### Volume per atom, transverse speed of sound and entropy at 298 K of crystals that contain hydrogen

The volume per atom, transverse speed of sound and entropy at 298 K of 9 crystals that contain hydrogen are given below. Each value is a calculated result. The calculations used PET-OMAD-S in UPET.

```
crystal	volume per atom (Å³)	transverse speed of sound (km/s)	entropy at 298 K (J/(K·mol of atoms))
BaGaSiH (P3m1)	20.0	2.710	28
SrAlGeH (P3m1)	18.7	3.001	26
SrHCl (P4/nmm)	18.8	2.588	26
CsCaH3 (cubic perovskite)	18.7	2.659	22
CaAlSiH (P3m1)	16.7	4.008	21
BaH2 (fluorite)	20.2	2.256	20
GaHO2 (Pmn2_1)	7.9	4.321	12
LuTiH4 (P4/mmm)	8.4	2.784	11
TiH2 (I4/mmm)	7.0	2.162	9
```

Crystals with a larger volume per atom mostly have a higher entropy at 298 K as well. This is a tendency, not a strict rule. An exception: BaH2 has a volume per atom of 20.2 Å³, above the 18.7 Å³ of SrAlGeH. Its entropy at 298 K, 20 J/(K·mol of atoms), is lower than the 26 J/(K·mol of atoms) of SrAlGeH. Of all crystals here, BaH2 has the largest volume per atom. Its value is 20.2 Å³. The smallest volume per atom is that of TiH2, at 7.0 Å³.